**Table of minimum direct gap and effective electron mass: crystals of three elements**

This table collects 11 crystals of three elements. Their minimum direct gap and effective electron mass were calculated with VASP 6.6.1 at the rVV10 level. Structure relaxation was done in an earlier step, using PBEsol. Unlike the other columns, the mean atomic mass is worked out from the formula alone.

| crystal | structure | minimum direct gap (eV) | mean atomic mass (u) | electron mass (mₑ) |
|---|---|---|---|---|
| YNbO4 | P2/c | 3.83 | 40.97 | 1.87 |
| MgSc2O4 | spinel | 3.87 | 25.46 | 0.89 |
| Zr3HfO8 | I-42m | 4.23 | 48.35 | 0.82 |
| MgSc2S4 | spinel | 1.52 | 34.64 | 0.52 |
| MgSc2Se4 | spinel | 1.01 | 61.44 | 0.43 |
| B2PN | I-42d | 2.51 | 16.65 | 0.36 |
| ScGa2N3 | Imm2 | 2.60 | 37.74 | 0.30 |
| BaPbS2 | R-3m | 1.71 | 102.16 | 0.27 |
| NaBiS2 | I4_1/amd | 0.95 | 74.02 | 0.15 |
| Al2SbAs | P-4m2 | 0.68 | 62.66 | 0.12 |
| MgZnSe2 | P6_3mc | 1.46 | 61.91 | 0.12 |

There is a general trend in the table for the effective electron mass to be larger where the minimum direct gap is larger. One exception is ScGa2N3. Its minimum direct gap is larger than that of MgSc2S4 (2.60 eV against 1.52 eV), yet its effective electron mass is smaller (0.30 mₑ against 0.52 mₑ). A further case is BaPbS2 compared with MgSc2Se4. Here BaPbS2 has the larger minimum direct gap, 1.71 eV against 1.01 eV, and still its effective electron mass (0.27 mₑ) is smaller than that of MgSc2Se4 (0.43 mₑ). With a minimum direct gap of 3.83 eV for YNbO4 and 3.87 eV for MgSc2O4, the two are almost equal in minimum direct gap. Their effective electron mass values, 1.87 mₑ and 0.89 mₑ, are not.